**Formation energy and volume per atom of crystals that contain tantalum**

Calculated values of formation energy and volume per atom for 7 crystals that contain tantalum follow. Method: PBEsol, program: VASP. The column of mean atomic mass was taken from the formulas, not computed.

| crystal | structure | formation energy (eV/atom) | mean atomic mass (u) | volume per atom (Å³) |
|---|---|---|---|---|
| Ta3Mo2 | Fmmm | -0.057 | 147 | 16.644 |
| HfTi2TaSi8 | Pm | -0.588 | 57 | 14.604 |
| TiTa2SiC2 | P-3m1 | -0.633 | 77 | 12.474 |
| TaCo6W | P4/mmm | -0.196 | 90 | 11.352 |
| Hf2Ta3Nb2C7 | I4mm | -0.775 | 84 | 11.290 |
| Zr4Ta3N7 | C2/m | -1.591 | 72 | 11.186 |
| TaVN2 | Amm2 | -1.323 | 65 | 9.594 |

Of all entries, Ta3Mo2 reaches the highest formation energy (-0.057 eV/atom), while Zr4Ta3N7 has the lowest (-1.591 eV/atom). Crystals with a higher formation energy mostly have a larger volume per atom as well. The trend breaks for TaCo6W and HfTi2TaSi8. Although the formation energy of TaCo6W is higher, at -0.196 eV/atom against -0.588 eV/atom, its volume per atom of 11.352 Å³ is smaller than the 14.604 Å³ of HfTi2TaSi8.